The table summarizes PBEsol results from Quantum ESPRESSO for the refractive index and band gap of 13 crystals of space group Pm-3m that contain fluorine.

```
crystal  long-wavelength refractive index  band gap (eV)
CaMg3F8                               1.5          6.174
Rb4IF3                                1.5          4.274
Ca3MgF8                               1.5          6.444
SrCa3F8                               1.5          7.035
BaSr3F8                               1.5          6.544
Ba3SrF8                               1.5          6.503
Ca3PbF8                               1.6          4.946
K4H3F                                 1.6          3.253
Rb4I3F                                1.6          3.517
BaCd3F8                               1.7          3.239
SnPb3F8                               1.9          3.463
Sn3PbF8                               1.9          3.160
Hg3PbF8                               2.0          1.623
```

The refractive index and the band gap tend to run counter to each other, with a higher refractive index generally accompanied by a smaller band gap. SnPb3F8 does not fit this tendency: its refractive index is higher than that of BaCd3F8 (1.9 against 1.7), yet its band gap is larger (3.463 eV against 3.239 eV). The band gap spans from 1.623 eV for Hg3PbF8 up to 7.035 eV for SrCa3F8. Of the crystals in the table, 3 contain strontium. Their mean band gap is 6.694 eV, against 4.009 eV for the others.

One should expect the band gaps from PBEsol to fall below measured ones in most cases.